# Computed density of states near the Fermi level, work function and surface energy for a set of films with (100) faces

This step of the workflow collects the density of states near the Fermi level, work function and surface energy of 19 films with (100) faces, each calculated with PBE using GPAW.

| crystal | crystal structure | film | DOS within 0.2 eV of the Fermi level (states/eV per atom) | work function (eV) | surface energy (J/m²) |
|---|---|---|---|---|---|
| PtIr(100) | C2/m | 4.5 Å | 1.7 | 5.5 | 1.9 |
| TiMo(100) | Cmmm | 9.5 Å | 1.4 | 3.7 | 2.4 |
| VPt4Mo(100) | C2/m | 8.4 Å | 1.2 | 5.3 | 2.2 |
| MnFe6(100) | C2/m | 13.3 Å | 1.1 | 4.2 | 2.6 |
| Ca6MgAu(100) | C2/m | 11.8 Å | 1.0 | 2.8 | 0.4 |
| Co2SeC(100) | Pmn2_1 | 5.6 Å | 1.0 | 5.0 | 0.8 |
| TaVN(100) | P4/nmm | 6.1 Å | 1.0 | 3.8 | 3.0 |
| TiCu2Mo(100) | Pmn2_1 | 8.8 Å | 0.9 | 4.5 | 1.6 |
| ZrTiCoSi2(100) | I-4m2 | 5.7 Å | 0.8 | 4.0 | 1.8 |
| CaNi2Si2(100) | I4/mmm | 4.0 Å | 0.8 | 3.9 | 1.3 |
| ScCu3(100) | I4/mmm | 3.9 Å | 0.8 | 3.4 | 1.3 |
| BaNiCuAs2(100) | I-4m2 | 4.2 Å | 0.6 | 4.4 | 0.6 |
| LaPd2Sb2(100) | P4/nmm | 4.7 Å | 0.6 | 4.2 | 0.6 |
| HfGaNi2As(100) | I4mm | 3.8 Å | 0.6 | 3.9 | 1.3 |
| Al6Co(100) | C2/m | 8.6 Å | 0.5 | 4.1 | 0.9 |
| GeAs(100) | I4mm | 13.1 Å | 0.5 | 4.8 | 0.6 |
| TiRuO4(100) | Cmmm | 6.5 Å | 0.4 | 5.8 | 0.7 |
| Li9Al4(100) | P-1 | 13.0 Å | 0.4 | 3.7 | 0.9 |
| TaReSi4(100) | C2/m | 15.8 Å | 0.4 | 5.1 | 2.0 |

There is no clear connection here between the density of states near the Fermi level and the work function. Looking at the work function column, TiRuO4(100) comes out on top with 5.8 eV and Ca6MgAu(100) at the bottom with 2.8 eV.